Results for crystals that contain silicon: density of states near the Fermi level, volume per atom and density

Using SIESTA 5.4.2 and vdW-DF-C09, we obtained the density of states near the Fermi level, volume per atom and density of 9 crystals that contain silicon, listed in the table that follows. Unlike the calculated values, the mean atomic mass comes from the formula rather than from the calculations.

```json
[
  {"crystal": "Pt2SiGe (Pmn2_1)", "DOS within 0.2 eV of the Fermi level (states/eV per atom)": 0.236, "volume per atom (Å³)": 15.853, "mean atomic mass (u)": 123, "density (g/cm³)": 12.85},
  {"crystal": "PtIr2RuSi4 (Pm)", "DOS within 0.2 eV of the Fermi level (states/eV per atom)": 0.339, "volume per atom (Å³)": 14.238, "mean atomic mass (u)": 99, "density (g/cm³)": 11.56},
  {"crystal": "NiPtIr2Si4 (Pm)", "DOS within 0.2 eV of the Fermi level (states/eV per atom)": 0.244, "volume per atom (Å³)": 14.037, "mean atomic mass (u)": 94, "density (g/cm³)": 11.10},
  {"crystal": "NiPtRuSi6 (P3m1)", "DOS within 0.2 eV of the Fermi level (states/eV per atom)": 0.260, "volume per atom (Å³)": 14.919, "mean atomic mass (u)": 58, "density (g/cm³)": 6.47},
  {"crystal": "Si3Ge2Sn2C3 (P3m1)", "DOS within 0.2 eV of the Fermi level (states/eV per atom)": 0.213, "volume per atom (Å³)": 16.503, "mean atomic mass (u)": 50, "density (g/cm³)": 5.06},
  {"crystal": "Si3Pb (P3m1)", "DOS within 0.2 eV of the Fermi level (states/eV per atom)": 0.183, "volume per atom (Å³)": 24.768, "mean atomic mass (u)": 73, "density (g/cm³)": 4.89},
  {"crystal": "Ti4Si3Ge (R3)", "DOS within 0.2 eV of the Fermi level (states/eV per atom)": 0.726, "volume per atom (Å³)": 15.327, "mean atomic mass (u)": 44, "density (g/cm³)": 4.72},
  {"crystal": "BaSi2 (P6/mmm)", "DOS within 0.2 eV of the Fermi level (states/eV per atom)": 0.611, "volume per atom (Å³)": 24.863, "mean atomic mass (u)": 64, "density (g/cm³)": 4.31},
  {"crystal": "CaSi2 (fluorite)", "DOS within 0.2 eV of the Fermi level (states/eV per atom)": 0.421, "volume per atom (Å³)": 23.668, "mean atomic mass (u)": 32, "density (g/cm³)": 2.25}
]
```

Looking at the volume per atom, the largest value belongs to BaSi2 (24.863 Å³) and the smallest to NiPtIr2Si4 (14.037 Å³). Broadly, where the density is higher, the volume per atom is smaller.

The trend does not hold for Pt2SiGe and NiPtIr2Si4. Although the density of Pt2SiGe is higher (12.85 g/cm³ versus 11.10 g/cm³), its volume per atom (15.853 Å³) is larger than that of NiPtIr2Si4 (14.037 Å³). Since density is the mean atomic mass divided by the volume per atom, the heavier atoms of Pt2SiGe (123 u, against 94 u for NiPtIr2Si4) explain why it is denser despite its larger volume per atom. The 4 crystals that contain platinum have a mean volume per atom of 14.762 Å³, compared with 21.026 Å³ for the rest.